### Computed distance to the site's neighbours and maximum gap near the Fermi level for a set of point defects in crystals that contain zirconium

For 13 point defects in crystals that contain zirconium, the distance to the site's neighbours and maximum gap near the Fermi level were computed with PBE+D3(BJ) using the unnamed code, and the results are collected in the following table.

| crystal | crystal structure | defect | mean distance to neighbours (Å) | max. gap near the Fermi level (eV) |
|---|---|---|---|---|
| ZrHfBr8 | P2 | S-doped, cell of 40 atoms | 2.368 | 1.96 |
| ZrPCl | P3m1 | S-doped, +2.4% biaxial strain in the (0001) plane, cell of 27 atoms | 2.588 | 1.47 |
| ZrHfS4 | P2/m | Cl-doped, +2% biaxial strain in the (100) plane, cell of 24 atoms | 2.727 | 1.01 |
| Zr2TiSnN4Cl4 | Fmm2 | Ta-doped, cell of 36 atoms | 2.025 | 0.88 |
| ZrS2 | CdI2 type | P-doped, cell of 27 atoms | 2.582 | 0.34 |
| Zr3Se4S2 | R3 | Br-doped, cell of 36 atoms | 2.819 | 0.34 |
| ZrSn2SeS5 | P3m1 | 2.86% As | 2.676 | 0.33 |
| Zr2Sn2Se5S3 | Cm | Br-doped, cell of 24 atoms | 2.882 | 0.29 |
| ZrHfSe2S2 | P3m1 | Cl-doped, cell of 24 atoms | 2.664 | 0.28 |
| ZrTiS4 | P-3m1 | Bi-doped, cell of 24 atoms | 2.672 | 0.25 |
| ZrSeS | C2/m | 12.5% N | 2.064 | 0.23 |
| ZrHf3Se3S5 | Cm | Sc-doped, cell of 24 atoms | 2.600 | 0.23 |
| ZrSnSe4 | P-3m1 | 11.1% In | 2.780 | 0.20 |

No tendency linking the maximum gap near the Fermi level to the distance to the site's neighbours could be identified from these data. The smallest distance to the site's neighbours was calculated for Ta-doped Zr2TiSnN4Cl4, 2.025 Å, whereas Br-doped Zr2Sn2Se5S3 reaches the largest distance to the site's neighbours in the set, 2.882 Å.